## Calculated minimum optical phonon frequency and mean nearest-neighbour distance of crystals with the half-Heusler structure

Calculations with r2SCAN in GPAW gave the minimum optical phonon frequency and mean nearest-neighbour distance of 6 crystals with the half-Heusler structure. The table shows the results. The mean atomic mass is set by the formula of each crystal. The calculations do not affect it.

| crystal | mean atomic mass (u) | min. optical phonon at Γ (cm⁻¹) | mean nearest-neighbour distance (Å) |
|---|---|---|---|
| NaZnP | 40 | 168 | 2.6319 |
| LiMgSb | 51 | 129 | 2.7447 |
| ZnCuP | 53 | 113 | 2.4399 |
| YNiBi | 119 | 148 | 2.7917 |
| YPdBi | 135 | 128 | 2.8958 |
| YPtBi | 164 | 112 | 2.9021 |

NaZnP has the highest minimum optical phonon frequency in the table, 168 cm⁻¹. YPtBi has the lowest, 112 cm⁻¹. The mean atomic mass tends to fall as the minimum optical phonon frequency rises. When the minimum optical phonon frequency is higher, the mean atomic mass is mostly lower. YNiBi and LiMgSb go against this trend. YNiBi has the higher minimum optical phonon frequency of the two, 148 cm⁻¹ against 129 cm⁻¹. Yet its mean atomic mass is higher: 119 u against 51 u. LiMgSb and YPdBi have nearly the same minimum optical phonon frequency, 129 cm⁻¹ and 128 cm⁻¹. Their mean atomic mass differs clearly: 51 u against 135 u.